# Results for films that contain oxygen: ionisation energy, band gap and electron affinity

Here you'll find 10 films that contain oxygen. For each, the ionisation energy, band gap and electron affinity were calculated with HSEsol in the unnamed plane-wave code. All geometries were relaxed with PBE first, and the values here were calculated on those.

| crystal | crystal structure | film | ionisation energy (eV) | band gap (eV) | electron affinity (eV) |
|---|---|---|---|---|---|
| MgTiO3(0001) | R-3 | 9.4 Å | 5.21 | 3.715 | 1.5 |
| AlInCu2O4(11-20) | P-3m1 | 7.8 Å | 5.34 | 1.483 | 3.9 |
| MgZn2CdO4(010) | Amm2 | 8.0 Å | 5.66 | 0.602 | 5.1 |
| Ta2O5(010) | Pmmn | 19.7 Å | 6.70 | 2.443 | 4.3 |
| MgZn2O3(11-20) | P3m1 | 4.9 Å | 6.73 | 3.443 | 3.3 |
| KLaHf2O6(100) | Imm2 | 11.7 Å | 6.95 | 5.245 | 1.7 |
| HfTiO4(001) | P2/c | 5.1 Å | 7.18 | 4.579 | 2.6 |
| TaVO5(100) | Pmn2_1 | 7.5 Å | 8.02 | 3.420 | 4.6 |
| TiWO5(100) | Pmn2_1 | 5.7 Å | 8.20 | 3.093 | 5.1 |
| TiO2(110) | C2/m | 10.7 Å | 8.41 | 4.261 | 4.2 |

Crystals with a larger electron affinity tend to have a smaller band gap. TaVO5(100) doesn't follow this tendency: its electron affinity is larger than that of AlInCu2O4(11-20) (4.6 eV against 3.9 eV), yet its band gap is larger (3.420 eV against 1.483 eV).

HfTiO4(001) breaks the pattern too when set against MgTiO3(0001). Its electron affinity is larger (2.6 eV compared with 1.5 eV), but the band gap of HfTiO4(001) (4.579 eV) is larger than that of MgTiO3(0001) (3.715 eV). Among these, KLaHf2O6(100) has the largest band gap (5.245 eV) and MgZn2CdO4(010) has the smallest band gap (0.602 eV).